# Crystals of space group P-6m2: densities of states near the Fermi level

This table gives the densities of states near the Fermi level of 12 crystals of space group P-6m2. The values come from TPSS calculations run in VASP 6.6.1. Before these calculations, all structures were relaxed with PBEsol. The mean atomic mass is not a result of the calculations. It follows from the formula.

```
crystal    mean atomic mass (u)  DOS within 0.2 eV of the Fermi level (states/eV per atom)
ScTaBO                       63                                                       0.23
InAgAu4                     168                                                       0.28
InCu4Ag                      79                                                       0.31
VMoN2                        44                                                       0.41
CrFeB4                       25                                                       0.47
NbMoN2                       54                                                       0.47
LaGaIn                      108                                                       0.55
TaMoN2                       76                                                       0.57
ZnCr4SiC2                    41                                                       0.66
ScTaGeO                      79                                                       0.75
PtRu5                       117                                                       0.91
V6GePb                       73                                                       1.22
```

In this table, the mean atomic mass does not follow the density of states near the Fermi level in any clear way. For the 3 crystals that contain indium, the density of states near the Fermi level averages 0.38 states/eV per atom. For all others it averages 0.63 states/eV per atom.